Data on elastic constant C44 and bulk modulus for crystals of space group R3m

Calculations with PET-MAD-S 1.6 in UPET 0.3.1 supplied the elastic constant C44 and bulk modulus shown here for 16 crystals of space group R3m. Mean atomic mass is not a calculated result but follows from the chemical formula.

| crystal | C44 (GPa) | mean atomic mass (u) | bulk modulus (GPa) |
|---|---|---|---|
| AlGa3In4Sb4As4 | 24 | 92.6 | 51.67 |
| Ge3SnPb4 | 14 | 145.7 | 42.44 |
| HfVSiN | 97 | 67.9 | 171.40 |
| Ag4PbP10 | 22 | 63.2 | 58.66 |
| GaAlN2 | 104 | 31.2 | 196.16 |
| AlIn4Sb5 | 20 | 109.5 | 44.84 |
| AlIn4P5 | 29 | 64.1 | 67.37 |
| Al2GaInBP5 | 44 | 40.4 | 84.72 |
| In2AuSn2Sb | 14 | 131.0 | 51.53 |
| Ga4InSb4As | 25 | 95.6 | 48.76 |
| SiC | 149 | 20.0 | 205.61 |
| Hf2Si3C5 | 36 | 50.1 | 173.29 |
| Ge2Sn3PbC2 | 7 | 91.6 | 45.13 |
| Si6Ge7Sn | 38 | 56.8 | 73.45 |
| AlIn4As5 | 24 | 86.1 | 58.32 |
| Ga4InBi3P2 | 27 | 108.3 | 49.50 |

Values of bulk modulus range from 42.44 GPa for Ge3SnPb4 up to 205.61 GPa for SiC. Sorting by bulk modulus shows a tendency: the higher the bulk modulus, the lower the mean atomic mass, with some departures. In2AuSn2Sb and Ge2Sn3PbC2 run against this tendency: In2AuSn2Sb has the higher bulk modulus of the two (51.53 GPa against 45.13 GPa), yet its mean atomic mass is higher (131.0 u against 91.6 u). For AlIn4P5 67.37 GPa, AlIn4As5 58.32 GPa, AlIn4Sb5 44.84 GPa, where one element moves down its group, the bulk modulus goes down at every step.

Whether every one of these crystals can be made is not shown by calculations like these, and some exist only on paper.